For 16 point defects in crystals that contain bismuth, the table gives substitution energy and change in volume per atom. Everything in it was computed with HSE06 in the unnamed code.

```
crystal,crystal structure,defect,substitution energy (eV),change in volume (%)
Al4Bi2O9,Pbam,"Ti-doped, cell of 30 atoms",-3.49,-0.86
SrAgBiSe3,P2_1/m,"Hf-doped, cell of 24 atoms",-2.05,-2.34
Cu3BiSe4,I-42m,"Sn-doped, cell of 32 atoms",-1.03,-1.03
Pd9Sn2Bi,P4/mmm,"Al-doped, cell of 24 atoms",-0.55,-1.52
Sr2Ca2BiSbO,I4mm,"P-doped, cell of 35 atoms",-0.23,-1.96
Bi2SeO2,I4/mmm,"Fe-doped, cell of 25 atoms",0.06,-1.37
In2SnBi2,C2/m,"Cd-doped, cell of 30 atoms",0.10,-0.25
Bi,R-3m,"As-doped, cell of 32 atoms",0.16,-1.08
Ag4SnBi,F-43m,"Sb-doped, cell of 24 atoms",0.22,-0.55
Zn2BiSbO6,R-3,"F-doped, cell of 30 atoms",0.33,3.23
La2BiO2,I4/mmm,"Sn-doped, cell of 25 atoms",0.74,0.35
InBiO3,R3c,"Ge-doped, cell of 40 atoms",0.87,-0.02
Hf4BiAsP2,P-6m2,"Ta-doped, cell of 32 atoms",1.29,-0.68
BaBBiS4,P-1,"Zn-doped, cell of 42 atoms",2.15,-0.32
TiBi2O5,Cmc2_1,"P-doped, cell of 32 atoms",5.49,4.13
BiFeO3,R3c,"Au-doped, cell of 40 atoms",6.26,2.01
```

There is a general tendency for the change in volume per atom to be larger where the substitution energy is higher, with some exceptions. It doesn't hold for P-doped Sr2Ca2BiSbO and Ti-doped Al4Bi2O9. With −0.23 eV against −3.49 eV, P-doped Sr2Ca2BiSbO has the higher substitution energy of the two, yet its change in volume per atom (−1.96 %) is smaller than that of Ti-doped Al4Bi2O9 (−0.86 %).

Zn-doped BaBBiS4 also goes against the trend when compared with F-doped Zn2BiSbO6. Its substitution energy is higher at 2.15 eV against 0.33 eV, while its change in volume per atom is smaller at −0.32 % against 3.23 %. At the top end for change in volume per atom is P-doped TiBi2O5 with 4.13 %. At the bottom is Hf-doped SrAgBiSe3 with −2.34 %. All defects here are neutral. Their energies assume atoms are exchanged with the pure elements.